Crystals that contain silicon: transverse speed of sound, elastic constant C13 and estimated Vickers hardness

Listed below are the transverse speed of sound, elastic constant C13 and estimated Vickers hardness of 9 crystals that contain silicon. All values were obtained from r2SCAN calculations in VASP.

| crystal | structure | transverse speed of sound (km/s) | C13 (GPa) | estimated Vickers hardness (GPa) |
|---|---|---|---|---|
| Si7Ge | P-4m2 | 5.0 | 60 | 10.28 |
| Si7Sn | P-4m2 | 4.5 | 56 | 9.11 |
| SiC | P6_3mc | 8.0 | 50 | 30.86 |
| Si2Sn | I-4m2 | 3.5 | 49 | 7.35 |
| SiC | wurtzite | 7.9 | 47 | 30.60 |
| SiSn3 | P-4m2 | 2.5 | 36 | 4.76 |
| SiSn | R-3m | 2.5 | 36 | 4.26 |
| SiGe | R-3m | 4.0 | 34 | 9.58 |
| SiGe | wurtzite | 4.0 | 26 | 9.59 |

With some exceptions, the crystals with a higher estimated Vickers hardness are also those with a higher transverse speed of sound. An exception is SiGe (wurtzite): its estimated Vickers hardness is higher than that of Si7Sn (9.59 GPa against 9.11 GPa), yet its transverse speed of sound is lower (4.0 km/s against 4.5 km/s). The mean estimated Vickers hardness is 6.37 GPa over the 4 entries that contain tin and 18.18 GPa over all other entries. SiC (P6_3mc) has the highest estimated Vickers hardness of all entries, 30.86 GPa, while SiSn has the lowest estimated Vickers hardness, 4.26 GPa.